Each row of the table below is one of 12 crystals of space group C2/m. The columns give the density and volume per atom, which we calculated with r2SCAN in VASP 6.6.1.

```
crystal     density (g/cm³)  volume per atom (Å³)
Hf3As4                  8.9                  22.2
Au2P3                   8.4                  19.2
Zr3Nb2O10               6.4                  10.7
MnFe3                   9.2                  10.0
Al4CuRu                 5.5                  13.8
MgZn2SnO4               6.0                  11.8
Sr2HfPbO6               7.7                  14.2
LaSc4AlN6               4.9                  12.2
Cu2As2O7                4.8                  12.3
YSc2Al2N5               4.6                  10.9
Hf6C5                  12.6                  13.6
ZrHf2Ti2N5              9.3                  10.9
```

Looking down the volume per atom column, we found the largest value for Hf3As4 (22.2 Å³) and the smallest for MnFe3 (10.0 Å³). We also compared the volume per atom with the density, but in this table the two showed no clear relation. Here we relied on the relation between density, mass and volume. Dividing the mean atomic mass (in u) by the volume per atom (in Å³) and multiplying by 1.6605 gave the density in g/cm³.